# Calculated minimum direct gaps of crystals that contain aluminium

The table lists the calculated minimum direct gaps of 7 crystals that contain aluminium, obtained with GLLB-SC in GPAW 26.7.0. The structures had been relaxed with LDA before these calculations. The mean atomic mass follows from the formula and is not a calculated result.

```
crystal       structure  mean atomic mass (u)  minimum direct gap (eV)
ScAl5N6              R3                    22                      6.4
YAlGa2N4             Pm                    39                      3.6
AlP         zinc blende                    29                      4.8
Al2InAs3          I-4m2                    66                      2.2
Al2InP3           I-4m2                    44                      2.9
AlGa2P3            P3m1                    43                      3.2
Sc3AlIn2N6         C2/m                    40                      2.7
```

Of all entries, ScAl5N6 has the largest minimum direct gap and Al2InAs3 the smallest minimum direct gap, with 6.4 eV and 2.2 eV. The crystals with a larger minimum direct gap mostly have a lower mean atomic mass. Against this tendency, Al2InP3 has a larger minimum direct gap than Sc3AlIn2N6 (2.9 eV and 2.7 eV) and still a higher mean atomic mass (44 u and 40 u). The mean minimum direct gap is 2.6 eV for the 3 crystals that contain indium and 4.5 eV for the others.